### Longitudinal speed of sound and Debye temperature of crystals of space group Pm-3m, computed values

For 9 crystals of space group Pm-3m, the longitudinal speed of sound and Debye temperature given here were obtained from PBEsol calculations carried out with VASP 6.6.1.

```
crystal   longitudinal speed of sound (km/s)  elastic Debye temperature (K)
Ti3VN4                                10.060                            941
LiNi3H4                                6.599                            639
Mg8Si3Sn                               6.500                            464
ZnCu3O4                                6.099                            418
KNa3H4                                 5.452                            438
Ca3ZnSe4                               4.743                            312
Ca3SnTe4                               3.853                            231
Sn4TeSe3                               3.842                            235
Cs4ClF3                                2.780                            155
```

There is a general tendency for the longitudinal speed of sound to be higher in crystals whose Debye temperature is higher. KNa3H4 and ZnCu3O4 go against this: KNa3H4 has the higher Debye temperature of the two (438 K against 418 K), yet its longitudinal speed of sound is lower (5.452 km/s against 6.099 km/s).